### Computed mean nearest-neighbour distance, density and formation energy in crystals of space group P-6m2 that contain germanium

Using SevenNet 0.13.0 with SevenNet-0, I calculated the mean nearest-neighbour distance, density and formation energy of 13 crystals of space group P-6m2 that contain germanium, as listed below. The mean atomic mass was not a result of the calculations but followed from the formula.

```
crystal      mean nearest-neighbour distance (Å)  density (g/cm³)  mean atomic mass (u)  formation energy (eV/atom)
Co4GeBi                                    2.430           10.468                    86                       0.234
Nb6GePb                                    2.898            9.369                   105                       0.017
Co4GeAs                                    2.380            9.097                    64                      −0.102
Co8SiGe3                                   2.349            8.691                    60                      −0.208
Co4SiGe                                    2.327            8.358                    56                      −0.275
Ni8SiGe3                                   2.371            8.510                    60                      −0.343
ZrCo6Si3Ge3                                2.418            7.459                    57                      −0.440
Pd4SiGe                                    2.564            9.815                    88                      −0.506
Zr4ZnGeC2                                  2.470            6.396                    66                      −0.713
Zr4AlGeC2                                  2.481            5.875                    61                      −0.752
GeSnO4                                     1.782            2.805                    43                      −1.405
KSrGeO3F                                   2.053            3.156                    38                      −2.218
HfGeO4                                     1.792            3.402                    53                      −2.505
```

Of all the crystals in the table, Nb6GePb came out with the largest mean nearest-neighbour distance, 2.898 Å, while GeSnO4 came out with the smallest mean nearest-neighbour distance, 1.782 Å. There was a general tendency for a larger mean nearest-neighbour distance to go with a higher mean atomic mass. One exception was Zr4AlGeC2: its mean nearest-neighbour distance was larger than that of Co4GeBi (2.481 Å against 2.430 Å), yet its mean atomic mass was lower (61 u against 86 u). Co4GeBi and ZrCo6Si3Ge3 had nearly the same mean nearest-neighbour distance (2.430 Å and 2.418 Å) but clearly different mean atomic mass: 86 u against 57 u. Whether all of these crystals can be made was not something the calculations could show, and a few exist only on paper.